Crystals with the hcp structure and their calculated Young's modulus and lattice parameter c

MACE calculations at the MACE-MPA-0 level were carried out for 8 crystals with the hcp structure, and the resulting Young's modulus and lattice parameter c are tabulated below.

```
crystal,Young's modulus (GPa),c (Å)
Fe,234,3.911
Ru,537,4.301
Os,722,4.327
Tc,238,4.359
Al,52,4.745
Li,15,4.947
Zn,59,4.985
Na,9,6.086
```

- Crystals with a larger lattice parameter c tend to have a lower Young's modulus.
- Against this trend, the Young's modulus of Os (722 GPa) is higher than that of Fe (234 GPa), even though the lattice parameter c of Os (4.327 Å) is larger than that of Fe (3.911 Å).
- The highest Young's modulus in the table is found for Os (722 GPa), the lowest for Na (9 GPa).